This table brings together the mean nearest-neighbour distance, formation energy and density of 11 crystals that contain gallium. The numbers come from calculations with PBEsol in GPAW 26.7.0. The column with the mean atomic mass needs no calculation, since it follows from the chemical formula.

```
crystal	structure	mean nearest-neighbour distance (Å)	formation energy (eV/atom)	mean atomic mass (u)	density (g/cm³)
LiGaS2	Pna2_1	2.3215	-1.036	35.20	2.898
LiGaSe2	Ibam	2.5107	-0.814	58.65	4.542
CaGa5	P-6m2	2.8143	-0.029	64.78	5.227
Li4Al2Ga2Te5Se3	P1	2.5149	-0.746	68.51	4.226
Ga2TeS	P4/mmm	2.7637	-0.290	74.78	5.861
Y4AlGaAs6	P3m1	2.6253	-0.702	75.16	4.260
Ga2Cu2Te3S	Pc	2.4238	-0.309	85.17	5.765
Ga3Sb2As	Cc	2.5284	-0.180	87.94	5.494
GaInSb2	I-42d	2.6920	-0.107	107.02	5.681
Ta4GaSe8	F-43m	2.4928	-0.779	109.64	8.554
GaAuTe2	R3m	2.6512	-0.143	130.47	7.186
```

The highest density belongs to Ta4GaSe8 and the lowest density to LiGaS2, with 8.554 g/cm³ and 2.898 g/cm³ respectively. Sorting the table by mean atomic mass shows that the density mostly increases along with it, in the sense that a higher mean atomic mass tends to go with a higher density.

Compare Ga3Sb2As with Ga2TeS: the mean atomic mass is higher for Ga3Sb2As (87.94 u against 74.78 u), while the density is lower (5.494 g/cm³ against 5.861 g/cm³). Ga3Sb2As is the less dense of the two even though its atoms are heavier. The reason is that they take up more room, with a volume per atom of 26.58 Å³ against 21.19 Å³ for Ga2TeS. The mean density is 3.889 g/cm³ among the 3 crystals that contain lithium and 6.003 g/cm³ among the rest.